Below are formation energy, density and band gap of 7 crystals of space group Cmcm. All values were calculated with PBE+D3 in CP2K.

| crystal | formation energy (eV/atom) | density (g/cm³) | band gap (eV) |
|---|---|---|---|
| InAs | -0.09 | 6.5 | 0.0 |
| BaSi6 | -0.13 | 3.7 | 0.0 |
| MgAl2Cu | -0.17 | 3.6 | 0.0 |
| Al2SiO5 | -2.86 | 3.6 | 5.6 |
| LiH2BrO | -1.37 | 2.8 | 4.5 |
| CaSi6 | -0.08 | 2.7 | 0.0 |
| LiH2ClO | -1.44 | 1.8 | 5.6 |

Where the formation energy is higher, the band gap is usually smaller. Band gaps from PBE+D3 are usually smaller than measured ones.